Calculated formation energy and volume per atom of crystals that contain lead

The following values of the formation energy and volume per atom refer to 10 crystals that contain lead and were obtained from SevenNet-l3i5 calculations performed with SevenNet 0.13.0. The mean atomic mass is included for reference. It is derived from the composition, not calculated.

```
crystal                 formation energy (eV/atom)  volume per atom (Å³)  mean atomic mass (u)
TiPbSO2 (P4mm)                               −1.85                 17.19                 63.83
BaCdPbO4 (I4mm)                              −1.29                 17.08                 74.42
ZrAg2PbTe4 (Cmm2)                            −0.41                 36.28                128.07
Ca4Mg3Ge4Pb (P-43m)                          −0.46                 26.66                 60.91
SrTi2PbO6 (P4mm)                             −2.72                 12.81                 48.65
CaTiPbBiO6 (F-43m)                           −1.89                 14.28                 60.01
Ba2SrSn4PbO12 (I4/mmm)                       −1.97                 14.33                 61.82
Ba3HfPb2O9 (Amm2)                            −2.26                 15.95                 76.59
Zn5Pb2SeS6 (R3m)                             −0.64                 24.06                 72.33
Zr2SiPbO8 (I-4m2)                            −2.44                 12.91                 45.48
```

Of all entries, the volume per atom is largest for ZrAg2PbTe4 and smallest for SrTi2PbO6, the values being 36.28 Å³ and 12.81 Å³ respectively. In general, a larger volume per atom goes together with a higher formation energy in this set, although the relation is not strict. The tendency does not hold for Ba3HfPb2O9 and CaTiPbBiO6. With a volume per atom of 15.95 Å³, Ba3HfPb2O9 exceeds CaTiPbBiO6 (14.28 Å³) in this respect, but its formation energy of −2.26 eV/atom is lower than that of CaTiPbBiO6, which is −1.89 eV/atom. The 7 crystals that contain oxygen have a mean volume per atom of 14.94 Å³, against 29.00 Å³ for the remaining entries.